Table of band gaps for crystals of space group Pnma

For 7 crystals of space group Pnma, we calculated the band gaps with DD-RSH-CAM in VASP 6.6.1, and the results are collected below. Before these calculations, all structures had been relaxed using HSE06+D3. The mean atomic mass depends only on the formula, so it is not an outcome of the calculations.

```
crystal  mean atomic mass (u)  band gap (eV)
H4CN2O                   7.51            9.4
As2Se3                  77.35            1.2
Sb2Se3                  96.09            1.3
N2O                     14.67           11.4
H4SeCN2                 15.38            6.0
H4CSN2                   9.51            6.5
CO2                     14.67           12.5
```

Of all the entries, CO2 comes out with the largest band gap (12.5 eV) and As2Se3 with the smallest band gap (1.2 eV). On the whole, crystals with a higher mean atomic mass have a smaller band gap, though the trend is not strict. This does not hold for CO2 and H4CN2O. The mean atomic mass of CO2 is higher (14.67 u against 7.51 u), but its band gap of 12.5 eV is larger than the 9.4 eV of H4CN2O. Of the crystals in the table, 3 contain oxygen. Their mean band gap is 11.1 eV, while that of the others is 3.8 eV.